I calculated the volume per atom and formation energy of 19 crystals of space group I4/m with PBE+U. The program used was VASP 6.6.1. The results are collected in the table.

| crystal | volume per atom (Å³) | formation energy (eV/atom) |
|---|---|---|
| Ba5Eu4Mg4 | 46.60 | 0.00 |
| Sr8CaEuSi6 | 31.73 | −0.41 |
| GdTl9S6 | 29.85 | −0.76 |
| InTlCo6O8 | 13.05 | −1.16 |
| CdFe6O8 | 11.19 | −1.34 |
| Sr2NiIrO6 | 12.60 | −2.10 |
| BaMn4O8 | 11.55 | −2.13 |
| KCr4O8 | 11.41 | −2.15 |
| Sr2CrSO6 | 11.57 | −2.28 |
| Sr2NiTeO6 | 12.83 | −2.32 |
| Ca2CoMoO6 | 11.80 | −2.50 |
| Ho2FeTcO6 | 12.09 | −2.70 |
| BaV2AgF11 | 12.85 | −2.93 |
| SrEu2WO6 | 15.35 | −2.93 |
| CaEu4O5 | 16.65 | −3.09 |
| Sr2LaVO6 | 14.60 | −3.09 |
| BaLiV2F11 | 11.88 | −3.23 |
| La2VO5 | 14.97 | −3.33 |
| NaEuHf2F11 | 12.98 | −4.02 |

The formation energy does not show a clear connection to the volume per atom here. Of all crystals in the table, Ba5Eu4Mg4 has the largest volume per atom, at 46.60 Å³. CdFe6O8 has the smallest volume per atom, at 11.19 Å³. A mean volume per atom of 13.05 Å³ is found for the 13 crystals that contain oxygen. The remaining crystals give a mean of 24.32 Å³.